# Formation energy, net spin moment per atom and volume per atom of crystals of space group P2/m

For 11 crystals of space group P2/m, the following table gives the formation energy, net spin moment per atom and volume per atom as calculated with PBEsol in VASP.

```
crystal     formation energy (eV/atom)  net moment per atom (μB)  volume per atom (Å³)
Co2RhRu                         0.3478                      1.07                 12.44
Fe2NiRu                         0.1268                      1.14                 11.44
FeCo2Pd                         0.0719                      1.60                 11.84
Co2Ni4PdPt                      0.0271                      0.85                 11.68
Fe7Co5Ni2                       0.0089                      2.05                 10.96
Ni2PdPt                         0.0039                      0.50                 12.84
CoCuPt2                        −0.0162                      0.56                 13.27
FeNiPdPt                       −0.0503                      1.08                 13.13
TaVTe4                         −0.3200                      0.21                 25.20
MnCrB8                         −0.3444                      0.06                  7.17
MnCoP4                         −0.6293                      0.10                 12.51
```

No crystal here goes above the formation energy of Co2RhRu, which is 0.3478 eV/atom, or below that of MnCoP4, which is −0.6293 eV/atom. A larger net spin moment per atom mostly goes with a higher formation energy here, although the trend is not strict. Fe7Co5Ni2 goes against this: its net spin moment per atom is larger than that of Co2RhRu (2.05 μB against 1.07 μB), yet its formation energy is lower (0.0089 eV/atom against 0.3478 eV/atom). FeNiPdPt is a further exception. Its net spin moment per atom is larger than that of Co2Ni4PdPt (1.08 μB against 0.85 μB), yet its formation energy is lower than that of Co2Ni4PdPt (−0.0503 eV/atom against 0.0271 eV/atom).